For 11 crystals that contain tin, the volume per atom and minimum direct gap were calculated with SCAN in VASP and are given in the table. The mean atomic mass is given by the composition and needs no calculation.

```
crystal	structure	volume per atom (Å³)	minimum direct gap (eV)	mean atomic mass (u)
Cs2SnBr6	Fm-3m	36.18	1.8	95.99
Rb2SnCl6	Fm-3m	28.74	3.0	55.82
K2SnCl6	P2_1/c	27.96	3.4	45.51
TiSnO4	Cc	23.69	4.5	38.43
TiNiSn	half-Heusler	16.90	1.4	75.09
LaTaSn2O6	Fm-3m	15.78	1.5	65.33
HfSnPb2O6	Fm-3m	13.58	3.0	80.76
Sn3N4	Fd-3m	13.19	0.8	58.88
TiSnPb2O6	P4/mmm	12.76	2.2	67.70
Sr2TiSnO6	P4/mmm	12.67	2.7	43.78
HfSnO4	Cmmm	12.19	3.0	60.20
```

Within this table, the volume per atom cannot be read from the minimum direct gap.